The effective hole mass and effective electron mass of crystals of space group P3m1 from calculation

The table lists the effective hole mass and effective electron mass of 19 crystals of space group P3m1, calculated with r2SCAN in VASP. All structures were first relaxed with PBE and then used for these calculations. The column of mean atomic mass is fixed by the composition and does not depend on the calculations.

| crystal | mean atomic mass (u) | hole mass (mₑ) | electron mass (mₑ) |
|---|---|---|---|
| Al2SbAs | 62.66 | 0.25 | 0.12 |
| Al3BN4 | 18.47 | 0.74 | 0.35 |
| Al3SbAs2 | 58.76 | 0.25 | 0.12 |
| Li3LaSeC | 41.79 | 1.23 | 0.81 |
| Al2GaSb2As | 73.69 | 0.13 | 0.07 |
| AlIn2AsP2 | 65.58 | 0.20 | 0.09 |
| Zn2TeSe | 84.33 | 0.27 | 0.12 |
| Cd5HgTe6 | 127.35 | 0.17 | 0.06 |
| B2PN | 16.65 | 0.31 | 0.41 |
| Si7GeC8 | 22.83 | 0.59 | 0.34 |
| Na3Li3Sb2 | 41.66 | 0.44 | 0.37 |
| Si7SnC8 | 25.71 | 0.60 | 0.37 |
| ZnCdSeS | 72.21 | 0.39 | 0.14 |
| Al2GaInN4 | 36.82 | 0.69 | 0.21 |
| Na3Li3Bi2 | 63.47 | 0.22 | 0.08 |
| AlGaInP3 | 50.74 | 0.26 | 0.14 |
| Na3Li3As2 | 29.95 | 0.45 | 0.16 |
| LuBiO3 | 86.39 | 0.55 | 0.41 |
| Al3In2BN6 | 33.79 | 0.65 | 0.25 |

Crystals with a larger effective hole mass tend to have a larger effective electron mass as well. One departure from this trend concerns Al2GaInN4 and B2PN. Although the effective hole mass of Al2GaInN4 is larger (0.69 mₑ versus 0.31 mₑ), its effective electron mass is smaller (0.21 mₑ versus 0.41 mₑ).